**Bulk modulus, maximum zone-centre phonon frequency without LO shift and Young's modulus of selected crystals of space group P3m1**

The following table summarizes calculated bulk modulus, maximum zone-centre phonon frequency without LO shift and Young's modulus for 8 crystals of space group P3m1. The calculations employed PET-OMat-S as implemented in UPET. The mean atomic mass is fixed by the chemical formula and therefore does not depend on the calculations.

| crystal | mean atomic mass (u) | bulk modulus (GPa) | max. phonon at Γ, no LO shift (cm⁻¹) | Young's modulus (GPa) |
|---|---|---|---|---|
| Al3GaB2N6 | 21 | 217 | 1147.39 | 263.4 |
| W3Mo5N8 | 71 | 361 | 624.46 | 520.4 |
| HfNbRuN3 | 69 | 264 | 591.01 | 290.0 |
| Nb3Co2NiSi3 | 60 | 164 | 351.92 | 160.8 |
| MgCd2SeS2 | 65 | 50 | 343.65 | 45.7 |
| TiMoGe | 72 | 121 | 312.74 | 76.6 |
| Co2Ni3Pd | 67 | 186 | 286.00 | 231.1 |
| CoCuSe2 | 70 | 57 | 253.48 | 28.4 |

In general, the bulk modulus is higher where the Young's modulus is higher, although the relation is not strict. This tendency is not without exceptions. Although MgCd2SeS2 has the higher Young's modulus (45.7 GPa against 28.4 GPa for CoCuSe2), its bulk modulus of 50 GPa is lower than that of CoCuSe2, 57 GPa. The mean bulk modulus is 281 GPa for the 3 crystals that contain nitrogen and 116 GPa for all others. Of all entries, W3Mo5N8 shows the highest bulk modulus, 361 GPa, whereas the bulk modulus of MgCd2SeS2, 50 GPa, is the lowest.